I calculated the mean nearest-neighbour distance and surface energy of 8 films that contain chromium with MACE-MPA-0, using MACE, and collected the results in the table below.

```
crystal           crystal structure    film  mean nearest-neighbour distance (Å)  surface energy (J/m²)
CrBe2(10-10)               P6_3/mmc   7.3 Å                                2.134                  2.735
CrMo3C2N2(11-20)              P-3m1   7.1 Å                                2.036                  2.184
CrCo2Si(110)                Heusler   3.9 Å                                2.339                  1.922
LiCrRu2(110)                Heusler   8.2 Å                                2.456                  1.778
Cr2SbAs(11-20)                P-6m2   5.7 Å                                2.568                  1.087
CrAu4(110)                     I4/m   4.6 Å                                2.772                  0.907
NaCrSe2(11-20)                 R-3m   7.3 Å                                2.578                  0.564
CrTe(10-10)               NiAs type  14.3 Å                                2.833                  0.464
```

As a rule, the surface energy is lower where the mean nearest-neighbour distance is larger, though not in every case. Against this tendency, the surface energy of CrBe2(10-10) (2.735 J/m²) is higher than that of CrMo3C2N2(11-20) (2.184 J/m²), although CrBe2(10-10) has a larger mean nearest-neighbour distance (2.134 Å against 2.036 Å).